The table holds calculated transverse speed of sound, mean nearest-neighbour distance and elastic constant C12 for 10 crystals of three elements. All runs used PBEsol in the unnamed code.

```json
[
  {"crystal": "Sc3AlN4", "structure": "R-3m", "transverse speed of sound (km/s)": 6.04, "mean nearest-neighbour distance (Å)": 2.17, "C12 (GPa)": 122.01},
  {"crystal": "Mg2AsH", "structure": "P4/mmm", "transverse speed of sound (km/s)": 3.56, "mean nearest-neighbour distance (Å)": 2.28, "C12 (GPa)": 44.95},
  {"crystal": "CdSn4S5", "structure": "I4", "transverse speed of sound (km/s)": 2.13, "mean nearest-neighbour distance (Å)": 2.74, "C12 (GPa)": 41.76},
  {"crystal": "NaAsSe2", "structure": "R-3m", "transverse speed of sound (km/s)": 2.42, "mean nearest-neighbour distance (Å)": 2.77, "C12 (GPa)": 23.59},
  {"crystal": "TaSeN", "structure": "P4/nmm", "transverse speed of sound (km/s)": 2.44, "mean nearest-neighbour distance (Å)": 2.34, "C12 (GPa)": 203.79},
  {"crystal": "HfV3C4", "structure": "Pm-3m", "transverse speed of sound (km/s)": 5.00, "mean nearest-neighbour distance (Å)": 2.13, "C12 (GPa)": 126.60},
  {"crystal": "Ti3Ta3Al2", "structure": "R32", "transverse speed of sound (km/s)": 2.42, "mean nearest-neighbour distance (Å)": 2.62, "C12 (GPa)": 111.70},
  {"crystal": "TaCuIr2", "structure": "P4/mmm", "transverse speed of sound (km/s)": 2.66, "mean nearest-neighbour distance (Å)": 2.68, "C12 (GPa)": 206.67},
  {"crystal": "Al5AsP4", "structure": "I-4", "transverse speed of sound (km/s)": 4.09, "mean nearest-neighbour distance (Å)": 2.38, "C12 (GPa)": 53.87},
  {"crystal": "Hf3C2N", "structure": "P-3m1", "transverse speed of sound (km/s)": 3.89, "mean nearest-neighbour distance (Å)": 2.27, "C12 (GPa)": 123.56}
]
```

NaAsSe2 has the largest mean nearest-neighbour distance here (2.77 Å), while HfV3C4 has the smallest (2.13 Å). On the whole, a larger mean nearest-neighbour distance mostly comes with a lower transverse speed of sound here. Compare Al5AsP4 with Mg2AsH: Al5AsP4 has the larger mean nearest-neighbour distance (2.38 Å versus 2.28 Å), but a transverse speed of sound (4.09 km/s) that is higher than that of Mg2AsH (3.56 km/s).